# Crystals of space group P-3m1 and their band gap, effective hole mass and shear modulus

Below are the band gap, effective hole mass and shear modulus of 12 crystals of space group P-3m1. All values were calculated with rev-vdW-DF2 using VASP.

```
crystal      band gap (eV)  hole mass (mₑ)  shear modulus (GPa)
MgH2O2                 4.4            1.29                42.36
NiH2O2                 0.9            1.32                41.29
Mg3H4O5                3.9            1.25                40.55
Sr2MgS3                2.4            0.51                33.34
MnH2O2                 0.5            1.21                30.44
CdH2O2                 1.6            1.18                23.98
Mg2Ga2Te2S3            1.1            0.25                21.61
Mg2Al2Te2S3            2.1            0.34                21.13
Mg2In2Te2S3            1.0            0.25                16.69
GeH                    0.7            0.09                16.62
Mg3ZnI8                2.1            0.61                10.16
MgZn3I8                1.8            0.63                 9.78
```

MgH2O2 comes out on top for shear modulus with 42.36 GPa, while MgZn3I8 sits at the bottom with 9.78 GPa. As a rough rule here, the larger the effective hole mass, the higher the shear modulus. A case that breaks the pattern is MgZn3I8 next to Mg2Ga2Te2S3. Its effective hole mass is larger, 0.63 mₑ compared with 0.25 mₑ, and still its shear modulus is lower, 9.78 GPa compared with 21.61 GPa. For Mg2Al2Te2S3 21.13 GPa, Mg2Ga2Te2S3 21.61 GPa, Mg2In2Te2S3 16.69 GPa, with one element swapped for the next one down the group, the shear modulus changes direction along the way.